Mean nearest-neighbour distance, maximum atomic spin moment and formation energy of crystals of four elements

Below, the mean nearest-neighbour distance, maximum atomic spin moment and formation energy of 11 crystals of four elements are shown. These values were obtained from PBEsol calculations in VASP.

```
crystal,structure,mean nearest-neighbour distance (Å),max. spin moment of an atom (μB),formation energy (eV/atom)
NaLiFe2Sb2,P4mm,2.704,2.29,-0.127
Ta2FeCuO7,C2,1.890,3.83,-2.071
CdCu2SnO4,Imm2,1.987,0.41,-0.737
TaRuSn2O6,Fm-3m,2.145,0.65,-1.624
CuWPb2O6,I4/m,2.077,0.47,-1.478
Mo2GeSnO8,P4/mmm,2.111,1.14,-1.636
LaMnCoSi2,I-4m2,2.458,0.64,-0.671
HfTa2VO8,C222,1.999,2.17,-2.894
Sr2TiRuO6,I4/m,2.087,1.33,-2.621
CoCu2RhIr2,Pmm2,2.549,1.54,0.127
MnFe2Pd5Pt4,Pmmm,2.703,3.76,-0.176
```

The formation energy ranges from -2.894 eV/atom for HfTa2VO8 to 0.127 eV/atom for CoCu2RhIr2. Crystals with a larger mean nearest-neighbour distance mostly have a higher formation energy as well. This is a tendency, not a strict rule. Mo2GeSnO8 is an exception. Its mean nearest-neighbour distance is larger than that of CdCu2SnO4 (2.111 Å against 1.987 Å). Yet its formation energy, -1.636 eV/atom, is lower than that of CdCu2SnO4, -0.737 eV/atom. The mean nearest-neighbour distance is almost equal for CdCu2SnO4 (1.987 Å) and HfTa2VO8 (1.999 Å). The formation energy, however, is -0.737 eV/atom for CdCu2SnO4 and -2.894 eV/atom for HfTa2VO8. Averaged over the 7 crystals that contain oxygen, the formation energy is -1.866 eV/atom. Averaged over the others, it is -0.212 eV/atom.